A table of volume per atom and density for crystals of space group R3m

Calculations with PBEsol in VASP supply the volume per atom and density of 13 crystals of space group R3m, which the following table sets side by side. We take the mean atomic mass straight from each formula rather than from the calculations.

| crystal | volume per atom (Å³) | density (g/cm³) | mean atomic mass (u) |
|---|---|---|---|
| Al5AsP2N2 | 16.5 | 3.0 | 29.98 |
| Ga3Sb2P5 | 23.1 | 4.4 | 60.76 |
| Cd2PCl | 27.3 | 4.4 | 72.81 |
| KVSe2 | 22.9 | 4.5 | 62.00 |
| TaSi6C7 | 10.9 | 4.7 | 30.97 |
| AlIn4Sb2P3 | 27.8 | 4.9 | 82.27 |
| Ga2PN | 15.5 | 4.9 | 46.11 |
| NaAsIN | 19.0 | 5.2 | 59.70 |
| GaIn6As5N2 | 23.5 | 5.9 | 82.95 |
| GaCdBiTe | 32.9 | 6.5 | 129.68 |
| Nb4C3 | 12.2 | 7.9 | 58.24 |
| Ta2Nb3V2C7 | 10.4 | 9.4 | 59.04 |
| ZrTiW3C5 | 10.6 | 11.7 | 75.07 |

Crystals with a larger volume per atom mostly have a higher mean atomic mass as well. The trend does not hold for Al5AsP2N2 and Ta2Nb3V2C7. The volume per atom of Al5AsP2N2 (16.5 Å³) exceeds that of Ta2Nb3V2C7 (10.4 Å³), while the mean atomic mass of Al5AsP2N2 (29.98 u) is lower than the 59.04 u of Ta2Nb3V2C7.

Another exception involves NaAsIN and ZrTiW3C5. The volume per atom of NaAsIN is larger, at 19.0 Å³ compared with 10.6 Å³, but its mean atomic mass is lower: 59.70 u versus 75.07 u. Among the crystals, 4 contain carbon. Their mean volume per atom is 11.0 Å³, against 23.2 Å³ for all the others.